**Calculated densities of states near the Fermi level of crystals of space group P-3m1 that contain nickel**

Calculations with PBEsol in FLEUR were carried out for 6 crystals of space group P-3m1 that contain nickel, and the resulting densities of states near the Fermi level are tabulated below. Prior to these calculations, each crystal structure was relaxed with r2SCAN. The column of mean atomic masses was derived from the formulas, not from the calculations.

```
crystal   mean atomic mass (u)  DOS within 0.2 eV of the Fermi level (states/eV per atom)
Ni2RuSi6                  43.0                                                       0.24
Cr3NiSb4                  87.7                                                       0.69
In3Ni2                    92.4                                                       0.36
Co2NiSi6                  38.3                                                       0.22
Al3Ni2                    39.7                                                       0.26
Cr3NiBi4                 131.3                                                       0.51
```

If the crystals are compared pairwise, the one with the higher mean atomic mass mostly also has the higher density of states near the Fermi level. The trend does not hold for Ni2RuSi6 and Al3Ni2: although Ni2RuSi6 has the higher mean atomic mass of the two (43.0 u against 39.7 u), its density of states near the Fermi level of 0.24 states/eV per atom is lower than the 0.26 states/eV per atom of Al3Ni2. The highest density of states near the Fermi level in the table is found for Cr3NiSb4, at 0.69 states/eV per atom, and the lowest density of states near the Fermi level for Co2NiSi6, at 0.22 states/eV per atom.